### Computed values of transverse speed of sound and shear modulus for crystals that contain fluorine

The table below lists the transverse speed of sound and shear modulus of 16 crystals that contain fluorine. All values were calculated with PET-MAD-S 1.6 using UPET.

\begin{tabular}{lrrr}
\hline
crystal & structure & transverse speed of sound (km/s) & shear modulus (GPa) \\
\hline
SrCa2F6 & I4/mmm & 3.4 & 40.58 \\
Ca2MgF6 & P-3m1 & 3.3 & 35.64 \\
K2MgF4 & I4/mmm & 3.3 & 30.73 \\
BaSr3F8 & Pm-3m & 2.8 & 34.51 \\
Zn3CdF8 & C2/m & 2.5 & 32.38 \\
CsRbNaScF6 & P4\_2/mmc & 2.4 & 23.32 \\
H4NF & P6\_3mc & 2.3 & 5.19 \\
CaCdPF & P4/nmm & 2.2 & 22.20 \\
Hf2Te2H3F & Fmmm & 2.1 & 26.81 \\
KAlF4 & I-4m2 & 2.1 & 11.09 \\
BaMgBr2F2 & Cm & 2.0 & 16.44 \\
CaPbF4 & P2\_1/m & 1.9 & 22.23 \\
Ba2Cd2BiAsF2 & P4mm & 1.8 & 22.19 \\
CsRbZrF6 & P3m1 & 1.8 & 13.40 \\
CsRbSnF6 & P3m1 & 1.8 & 14.27 \\
CsRbClF & P4/mmm & 1.7 & 9.43 \\
\hline
\end{tabular}

The transverse speed of sound tends to be higher where the shear modulus is higher. Comparison of Ba2Cd2BiAsF2 with H4NF shows a departure from this pattern. The shear modulus of Ba2Cd2BiAsF2 is higher (22.19 GPa compared with 5.19 GPa), whereas its transverse speed of sound is lower (1.8 km/s compared with 2.3 km/s). Of all entries, the transverse speed of sound of SrCa2F6 is the highest, with 3.4 km/s. The transverse speed of sound of CsRbClF is the lowest, with 1.7 km/s. Of the crystals listed, 3 contain magnesium. Their mean transverse speed of sound is 2.9 km/s, against 2.2 km/s for the others.